### Summary of maximum zone-centre phonon frequency without LO shift, Young's modulus and effective hole mass across crystals that contain nitrogen

For 12 crystals that contain nitrogen, the table lists maximum zone-centre phonon frequency without LO shift, Young's modulus and effective hole mass. These are calculated values, obtained with PBEsol in Quantum ESPRESSO 7.5. The mean atomic masses come straight from the chemical formulae rather than from the calculations.

| crystal | structure | max. phonon at Γ, no LO shift (cm⁻¹) | mean atomic mass (u) | Young's modulus (GPa) | hole mass (mₑ) |
|---|---|---|---|---|---|
| YScIn2N4 | R3m | 590 | 52.4 | 269.1 | 0.409 |
| YScInN3 | P3m1 | 587 | 48.5 | 261.3 | 0.585 |
| ScInN2 | C2/m | 582 | 46.9 | 286.8 | 0.524 |
| YSc2InN4 | R-3m | 611 | 43.7 | 297.6 | 0.403 |
| SrCa2N2 | P-3m1 | 396 | 39.2 | 79.5 | 1.430 |
| Sc2AlInN4 | R3m | 675 | 36.0 | 334.9 | 0.611 |
| HfSi4GeN8 | F-43m | 1030 | 34.0 | 358.1 | 1.296 |
| Al2GaP2N | I-4m2 | 507 | 33.3 | 148.8 | 0.257 |
| YScAl2N4 | R-3m | 710 | 30.5 | 319.6 | 0.456 |
| ScAl5N6 | C2/m | 754 | 22.0 | 471.2 | 0.553 |
| ScB3N4 | P-43m | 1003 | 16.7 | 194.0 | 1.589 |
| B2PN | Pmc2_1 | 957 | 16.7 | 498.4 | 0.269 |

B2PN has the highest Young's modulus in the table, at 498.4 GPa, and SrCa2N2 the lowest, at 79.5 GPa. If you compare two crystals, the one with the higher maximum zone-centre phonon frequency without LO shift usually has the higher Young's modulus as well. ScB3N4 goes against this: its maximum zone-centre phonon frequency without LO shift is higher than that of YSc2InN4 (1003 cm⁻¹ against 611 cm⁻¹), yet its Young's modulus is lower (194.0 GPa against 297.6 GPa).

Bear in mind that these calculations say nothing about whether every one of these crystals can be made. Some are known only as predictions.